Please find below the longitudinal speed of sound, transverse speed of sound, elastic constant C11 and mean nearest-neighbour distance of 17 crystals that contain carbon, which I calculated with PET-MAD-S 1.6 in UPET 0.3.1.

```
crystal            longitudinal speed of sound (km/s)  transverse speed of sound (km/s)  C11 (GPa)  mean nearest-neighbour distance (Å)
In2CS (P3m1)                                      4.6                               2.4      142.4                               2.2754
La3InC (Pm-3m)                                    4.3                               2.4      126.3                               2.8191
Ta4CN2 (I4/mmm)                                   5.1                               2.7      484.0                               2.1705
Al2W4CN (P-3m1)                                   5.3                               2.9      335.0                               2.3100
Ge7C (P3m1)                                       5.1                               3.0      139.6                               2.2768
Hf2Mo2CN3 (R-3m)                                  6.2                               3.5      445.7                               2.2141
TaMoC2 (P-6)                                      6.6                               3.5      431.1                               2.1095
TaNb3WC5 (R3m)                                    6.5                               3.6      435.5                               2.2197
SnC (rock salt)                                   6.1                               3.7      265.0                               2.3725
ZrHf2C2N (P3m1)                                   6.4                               3.9      441.5                               2.2920
Hf2TiC3 (P-3m1)                                   6.6                               4.1      458.7                               2.2601
Ti2Ta2VC5 (R-3m)                                  7.0                               4.2      440.6                               2.1681
HfTi2CN2 (P3m1)                                   7.5                               4.5      464.2                               2.1635
TaV2Si3C6 (P3m1)                                  8.2                               4.7      386.0                               1.9210
HfTi3C4 (P4/mmm)                                  8.1                               5.0      461.6                               2.1613
Al2CS (R-3m)                                      9.4                               5.9      338.9                               2.1999
SiC (zinc blende)                                11.6                               7.3      355.7                               1.8872
```

There is a general tendency for the mean nearest-neighbour distance to be smaller where the longitudinal speed of sound is higher. An exception can be seen in Al2CS, whose longitudinal speed of sound (9.4 km/s) is higher than that of TaMoC2 (6.6 km/s), while its mean nearest-neighbour distance (2.1999 Å) is larger than that of TaMoC2 (2.1095 Å).

It is worth keeping in mind that not all of these crystals are necessarily possible to make. Calculations like these cannot tell, and some exist only on paper.